**Shortest interatomic distance and band gap across crystals of space group R-3m**

The rows hold 6 crystals of space group R-3m. Their shortest interatomic distance and band gap are calculated values, obtained with r2SCAN+rVV10 in the unnamed code. Unlike the other values, mean atomic mass is taken directly from the formula.

```
crystal  mean atomic mass (u)  shortest distance (Å)  band gap (eV)
NiI2                   104.16                  2.737           0.93
CoCl2                   43.28                  2.428           1.51
YCl                     62.18                  2.753           0.00
Sb                     121.76                  2.920           0.00
NiCl2                   43.20                  2.389           2.21
ScCl                    40.20                  2.577           0.00
```

Where the band gap is larger, the shortest interatomic distance is mostly smaller. NiI2 breaks the tendency. With 0.93 eV, its band gap is larger than the 0.00 eV of ScCl. Its shortest interatomic distance of 2.737 Å is larger than the 2.577 Å of ScCl.